## Table of films with (100) faces with their work function and density of states near the Fermi level

I calculated the work function and density of states near the Fermi level for 13 films with (100) faces with optB88-vdW, using SIESTA, and put the results in the table below. The crystal structures were relaxed beforehand with a different method, PBEsol.

\begin{tabular}{lrrrr}
\hline
crystal & crystal structure & film & work function (eV) & DOS within 0.2 eV of the Fermi level (states/eV per atom) \\
\hline
LaYSi(100) & I4/mmm & 4.4 Å & 1.75 & 1.4 \\
ReMo4(100) & C2/m & 12.7 Å & 3.85 & 0.8 \\
PdPtSi(100) & C2/m & 9.8 Å & 4.77 & 0.3 \\
Al2Ni(100) & – & 8 Å, Al at the surface & 4.46 & 0.3 \\
Ta3Ga2(100) & P4/mbm & 13.7 Å & 4.21 & 0.6 \\
Nb2Te3(100) & C2/m & 18.6 Å & 4.68 & 0.6 \\
BaSi(100) & Cmcm & 7.4 Å & 2.12 & 0.7 \\
CoNiCu(100) & Imm2 & 6.2 Å & 4.32 & 1.3 \\
VRuO4(100) & Cmmm & 13.0 Å & 5.43 & 0.5 \\
PtSi(100) & Pnma & 5.6 Å & 5.15 & 0.6 \\
TiNiGe2(100) & Pmn2\_1 & 3.9 Å & 4.46 & 0.6 \\
TiGe2(100) & Fddd & 6.3 Å & 4.00 & 0.8 \\
TiCrO4(100) & Cmmm & 12.7 Å & 6.44 & 0.4 \\
\hline
\end{tabular}

There is a general tendency for the work function to be smaller where the density of states near the Fermi level is higher, with some exceptions. PtSi(100) and Al2Ni(100) go against it. The density of states near the Fermi level of PtSi(100) is higher than that of Al2Ni(100) (0.6 states/eV per atom and 0.3 states/eV per atom), but the work function of PtSi(100) is larger: 5.15 eV compared with 4.46 eV.